Calculations with LDA in VASP 6.6.1 give the electron affinity, band gap and ionisation energy of 6 films with (100) faces that contain selenium, collected in the table below. Structural relaxation was done beforehand, with HSE06.

```
crystal,crystal structure,film,electron affinity (eV),band gap (eV),ionisation energy (eV)
Zn4BeTe2Se3(100),Imm2,4.0 Å,3.64,1.944,5.588
Mg2ZnSe2S(100),Cmc2_1,18.5 Å,3.83,2.343,6.176
SrAlGaSe4(100),P4/nbm,7.7 Å,3.97,2.340,6.311
Zn3Hg2Se5(100),Imm2,8.2 Å,4.68,1.081,5.763
Ag2SiSe3(100),Cmc2_1,18.0 Å,4.69,0.848,5.543
Ag2SnSeS2(100),Cmc2_1,18.3 Å,4.96,0.532,5.496
```

Looking at band gap alone, Mg2ZnSe2S(100) leads with 2.343 eV, and Ag2SnSeS2(100) trails with 0.532 eV. By and large, the larger the band gap, the higher the ionisation energy. Zn4BeTe2Se3(100) and Zn3Hg2Se5(100) go against this tendency. Zn4BeTe2Se3(100) has the larger band gap (1.944 eV against 1.081 eV), yet its ionisation energy is lower than that of Zn3Hg2Se5(100): 5.588 eV compared with 5.763 eV.